### Crystals with the rock-salt structure: density, mean nearest-neighbour distance and maximum zone-centre phonon frequency without LO shift

This table lists density, mean nearest-neighbour distance and maximum zone-centre phonon frequency without LO shift for 14 crystals with the rock-salt structure, all calculated with MS2 in VASP 6.6.1.

```
crystal  density (g/cm³)  mean nearest-neighbour distance (Å)  max. phonon at Γ, no LO shift (cm⁻¹)
LaTe                6.67                                3.214                                153.06
InN                 8.56                                2.320                                269.48
CaSe                3.76                                2.973                                173.77
SnSe                6.16                                2.987                                 69.01
AlAs                4.71                                2.619                                168.36
ScN                 4.30                                2.249                                338.63
LaSe                6.49                                3.032                                183.84
TaP                11.08                                2.514                                264.43
GaAs                6.55                                2.636                                161.49
PbTe                8.27                                3.227                                 39.02
SrSe                4.49                                3.134                                136.82
HfN                14.07                                2.248                                510.32
LaS                 5.66                                2.927                                262.94
LaP                 5.13                                3.018                                155.95
```

- Mean nearest-neighbour distance and maximum zone-centre phonon frequency without LO shift mostly pull in opposite directions in this table.
- It doesn't hold for LaSe compared with GaAs. Its mean nearest-neighbour distance is larger (3.032 Å against 2.636 Å), yet its maximum zone-centre phonon frequency without LO shift, at 183.84 cm⁻¹, is higher than that of GaAs, at 161.49 cm⁻¹.
- PbTe has the largest mean nearest-neighbour distance here, 3.227 Å. At the other end is HfN, with 2.248 Å.
- Here's a clean series where only one element changes down the group: LaS 2.927 Å, LaSe 3.032 Å, LaTe 3.214 Å. Mean nearest-neighbour distance climbs at each step.